Below are 8 sheets that contain sulfur, each with its effective electron mass and layer spacing as calculated with r2SCAN+D3(BJ) in VASP 6.6.1.

| crystal | form | electron mass (mₑ) | layer spacing (Å) |
|---|---|---|---|
| Ga2TeS | 2 layers | 0.21 | 8.08 |
| SiS2 | 4 layers | 0.27 | 5.54 |
| GaInS3 | 2 layers | 0.30 | 9.66 |
| SnSeS | 4 layers | 0.33 | 6.08 |
| W2MoSeS5 | 2 layers | 0.38 | 6.30 |
| WMoSeS3 | 2 layers | 0.40 | 6.32 |
| WMoSe3S | 2 layers | 0.45 | 6.54 |
| TiSn2S6 | 2 layers | 1.04 | 5.90 |

The effective electron mass ranges from 0.21 mₑ for Ga2TeS up to 1.04 mₑ for TiSn2S6. In this table the effective electron mass and the layer spacing show no clear relation.